# On the elastic constant C44, bulk modulus and Poisson's ratio of crystals that contain cobalt

Here I collect 16 crystals that contain cobalt together with their elastic constant C44, bulk modulus and Poisson's ratio. All values come from my own r2SCAN calculations in the unnamed code.

\begin{tabular}{lrrrr}
\hline
crystal & structure & C44 (GPa) & bulk modulus (GPa) & Poisson's ratio \\
\hline
CoNiSn2 & P4/mmm & 14 & 136 & 0.44 \\
Ti3Co4Cu & R-3m & 42 & 202 & 0.39 \\
ThCo2 & cubic Laves & 44 & 155 & 0.39 \\
Ti3Co4Rh & R-3m & 57 & 211 & 0.37 \\
ScCo & CsCl type & 66 & 129 & 0.27 \\
TiCo2Si2 & I4/mmm & 94 & 196 & 0.28 \\
CoPt7 & Fm-3m & 98 & 257 & 0.36 \\
Co3IrSi4 & R3 & 106 & 249 & 0.31 \\
ZrCo2 & cubic Laves & 109 & 203 & 0.30 \\
MnCo2Sb & Heusler & 114 & 181 & 0.29 \\
GaCo & CsCl type & 125 & 203 & 0.32 \\
CoMo2 & I4/mcm & 135 & 280 & 0.31 \\
TaAlCoNi & P4mm & 137 & 210 & 0.29 \\
Al4Co2CuRu & I4/mmm & 138 & 187 & 0.25 \\
Al2Co & I4/mmm & 159 & 158 & 0.31 \\
AlCo2Mo & P4/mmm & 185 & 238 & 0.24 \\
\hline
\end{tabular}

Of the crystals in the table, CoNiSn2 has the highest Poisson's ratio (0.44) and AlCo2Mo the lowest (0.24). Where the elastic constant C44 is higher, the Poisson's ratio is mostly lower. Compare GaCo and ScCo. The elastic constant C44 is 125 GPa for GaCo and 66 GPa for ScCo, the Poisson's ratio 0.32 and 0.27. Here the crystal with the higher elastic constant C44 has the higher Poisson's ratio, contrary to the trend. Splitting the table into the 4 crystals that contain aluminium and the rest, I find mean values of Poisson's ratio of 0.27 and 0.34.